**Young's modulus, minimum optical phonon frequency and density across a set of crystals of space group C2/m that contain oxygen**

For 9 crystals of space group C2/m that contain oxygen, we collect here the Young's modulus, minimum optical phonon frequency and density as calculated with SevenNet-0+D3(BJ) using SevenNet 0.13.0.

```
crystal	Young's modulus (GPa)	min. optical phonon at Γ (cm⁻¹)	density (g/cm³)
WSiGe2O8	274.3	129	6.86
LuAl2GaO6	196.1	97	5.73
HfSiSn2O8	254.6	96	7.08
Na2Nb4O11	60.1	73	3.93
ScAl2Cu3O6	156.9	58	4.94
AlInSi2O7	154.5	54	4.31
ScGa2Cu3O6	111.8	51	5.59
Ca2HfSnO6	195.8	48	6.15
BaZr2O5	129.6	20	5.36
```

At one end of the range sits WSiGe2O8, with a Young's modulus of 274.3 GPa. At the other end is Na2Nb4O11, with 60.1 GPa. Looking down the table, the crystals with a higher Young's modulus mostly show a higher density as well.

Still, there are departures from the trend, such as ScAl2Cu3O6 and ScGa2Cu3O6. Here ScAl2Cu3O6 has the higher Young's modulus, at 156.9 GPa against 111.8 GPa, while its density is lower, at 4.94 g/cm³ against 5.59 g/cm³. On average, the Young's modulus comes to 227.8 GPa for the 3 crystals that contain silicon and to 141.7 GPa for the others.